# Calculated defect formation energy, maximum gap near the Fermi level, maximum shift of a host atom and outward shift of the neighbours for point defects in crystals that contain silicon

The table below lists defect formation energy, maximum gap near the Fermi level, maximum shift of a host atom and outward shift of the neighbours for 7 point defects in crystals that contain silicon. All values were calculated with PBEsol in VASP.

\begin{tabular}{lrrrrrr}
\hline
crystal & crystal structure & defect & defect formation energy (eV) & max. gap near the Fermi level (eV) & max. shift of a host atom (Å) & mean outward shift of neighbours (Å) \\
\hline
SiPbC2 & P3m1 & Pb vacancy (site 1 of 2), cell of 31 atoms & -3.35 & 0.2 & 2.665 & -1.414 \\
MgSiO3 & Pnma & O vacancy (3-fold site), cell of 39 atoms & 6.53 & 2.8 & 0.116 & -0.027 \\
SnSiO4 & P2\_1 & O vacancy (site 3 of 4), cell of 23 atoms & 3.36 & 1.9 & 0.426 & 0.006 \\
Ge2SiN4 & Imma & Ge-on-Si antisite, cell of 28 atoms & 2.58 & 2.3 & 0.080 & 0.067 \\
Si3Ge2C5 & R3m & C vacancy (site 2 of 5), cell of 39 atoms & 2.72 & 0.3 & 0.173 & 0.086 \\
SiC & P6\_3mc & Si vacancy (site 1 of 2), cell of 31 atoms & 7.30 & 0.6 & 0.320 & 0.249 \\
TiSiC2 & P6\_3mc & Si vacancy, cell of 31 atoms & 5.11 & 0.6 & 1.857 & 0.621 \\
\hline
\end{tabular}

The maximum shift of a host atom ranges from 0.080 Å for the Ge-on-Si antisite in Ge2SiN4 to 2.665 Å for the Pb vacancy in SiPbC2. Maximum shift of a host atom and maximum gap near the Fermi level mostly move in opposite directions. Where the maximum shift of a host atom is larger, the maximum gap near the Fermi level is usually smaller.

The O vacancy in SnSiO4 is one case that doesn't fit. Its maximum shift of a host atom of 0.426 Å is larger than the 0.173 Å of the C vacancy in Si3Ge2C5. Its maximum gap near the Fermi level of 1.9 eV is larger than the 0.3 eV of the C vacancy in Si3Ge2C5. For the 4 crystals that contain carbon, I get a mean maximum shift of a host atom of 1.254 Å. The remaining ones give 0.207 Å. All defects here are neutral, and the energies assume atoms are exchanged with the pure elements.